This table holds Young's modulus, bulk modulus, maximum zone-centre phonon frequency without LO shift and elastic constant C11 for 9 crystals of space group R3m, each obtained from MACE-MPA-0 calculations run in MACE.

| crystal | Young's modulus (GPa) | bulk modulus (GPa) | max. phonon at Γ, no LO shift (cm⁻¹) | C11 (GPa) |
|---|---|---|---|---|
| ScInS2 | 54.14 | 38.27 | 315 | 73.6 |
| Li2CdSi2Sn | 58.96 | 46.31 | 337 | 78.4 |
| MgHg4S5 | 40.62 | 48.68 | 319 | 71.1 |
| Li4CdAu2Sn | 53.08 | 51.52 | 339 | 94.8 |
| AlGaPN | 110.65 | 88.45 | 591 | 144.6 |
| V2MnCoAs2 | 137.38 | 176.21 | 261 | 245.9 |
| NbVPC | 199.95 | 183.81 | 522 | 321.4 |
| Y2ScAlN4 | 264.72 | 184.85 | 619 | 333.0 |
| Ni2PdPt | 197.53 | 201.94 | 266 | 334.5 |

As a rule, the entries with higher elastic constants C11 also show higher bulk moduli. Compare ScInS2 with MgHg4S5: elastic constant C11 73.6 GPa and 71.1 GPa, bulk modulus 38.27 GPa and 48.68 GPa. Here the higher elastic constant C11 comes with the lower bulk modulus.